Quantum ESPRESSO calculations at the LDA level provide the band gaps listed here for 11 crystals that contain yttrium. All calculations start from structures relaxed with PBE. The mean atomic mass is not a calculated result but follows from the formula.

| crystal | structure | band gap (eV) | mean atomic mass (u) |
|---|---|---|---|
| YNbO4 | P2/c | 3.342 | 41 |
| LaYNi2C4 | Pmm2 | 0.000 | 49 |
| YB5C | P4mm | 0.000 | 22 |
| Y2AlN3 | Immm | 0.601 | 41 |
| YZr2Al3Ni3 | Imm2 | 0.000 | 59 |
| YSbO4 | P2/c | 2.432 | 46 |
| YSc4N5 | Immm | 0.000 | 34 |
| YAl3N4 | Cmmm | 1.664 | 28 |
| Y2GaInO6 | P-6m2 | 2.063 | 46 |
| LaYAl2O6 | P4/mmm | 3.055 | 38 |
| Y2GaIn2As | Amm2 | 0.000 | 92 |

The 4 crystals that contain oxygen have a mean band gap of 2.723 eV, the others one of 0.324 eV. Across the table, knowing the band gap of a crystal says little about its mean atomic mass.